Calculated change in volume per atom, distance to the site's neighbours and maximum gap near the Fermi level, indium-doped crystals

I computed change in volume per atom, distance to the site's neighbours and maximum gap near the Fermi level for 11 indium-doped crystals with PBEsol, using the unnamed plane-wave code. The results are in the table.

| crystal | crystal structure | defect | change in volume (%) | mean distance to neighbours (Å) | max. gap near the Fermi level (eV) |
|---|---|---|---|---|---|
| ZnCdSn2O6 | R3 | In-doped, cell of 40 atoms | 0.205 | 2.18 | 1.15 |
| ZnGeP2 | I-42d | In-doped, cell of 40 atoms | 1.616 | 2.52 | 1.09 |
| ZnSnF6 | R-3 | In-doped, cell of 32 atoms | 0.192 | 2.07 | 3.74 |
| AlGa3O6 | Cm | In-doped, cell of 30 atoms | 2.405 | 2.01 | 2.36 |
| Mg2SiO4 | P-3m1 | In-doped, cell of 42 atoms | 2.626 | 2.04 | 4.03 |
| MgCdSeS | P3m1 | In-doped, cell of 36 atoms | 1.063 | 2.61 | 1.40 |
| Zn4SeS3 | P-43m | In-doped, cell of 32 atoms | 2.494 | 2.62 | 1.25 |
| MgCN2 | R-3m | In-doped, cell of 64 atoms | 1.772 | 2.37 | 2.21 |
| BeCd3Se2S2 | Cmm2 | In-doped, cell of 32 atoms | 4.255 | 2.61 | 0.96 |
| Zn4SiSnO8 | I-4 | In-doped, cell of 28 atoms | 1.600 | 2.12 | 1.33 |
| Zn2CdHgSe2S2 | Pm | In-doped, cell of 32 atoms | 0.876 | 2.58 | 0.41 |

Sorting by distance to the site's neighbours gives no clear order in the change in volume per atom. The change in volume per atom ranges from 0.192 % for In-doped ZnSnF6 to 4.255 % for In-doped BeCd3Se2S2. Crystals that contain tin (3 of them) show a mean change in volume per atom of 0.666 %. The others show 2.138 %.